# Table of minimum optical phonon frequency and lattice parameter a for crystals of space group I4_1/amd that contain nitrogen

The 9 crystals of space group I4_1/amd that contain nitrogen in the table are listed with their minimum optical phonon frequency and lattice parameter a. These were obtained from calculations with PET-OMat-S in UPET 0.3.1.

| crystal | min. optical phonon at Γ (cm⁻¹) | a (Å) |
|---|---|---|
| YGaN2 | -240.4 | 4.859 |
| YAlN2 | -290.0 | 4.728 |
| CaHfN2 | -205.4 | 4.670 |
| LuAlN2 | -239.8 | 4.596 |
| ZrHfN2 | 118.0 | 4.565 |
| MgHfN2 | 130.9 | 4.433 |
| HfNiN2 | 101.7 | 4.412 |
| W2N | 100.7 | 4.261 |
| Ti2N | 206.3 | 4.148 |

Crystals with a higher minimum optical phonon frequency mostly have a smaller lattice parameter a. An exception: ZrHfN2, with a higher minimum optical phonon frequency than W2N (118.0 cm⁻¹ against 100.7 cm⁻¹), has a lattice parameter a of 4.565 Å, which is larger than the 4.261 Å of W2N. A negative entry in the phonon table denotes an imaginary frequency. Its presence shows that the structure is not stable in this form.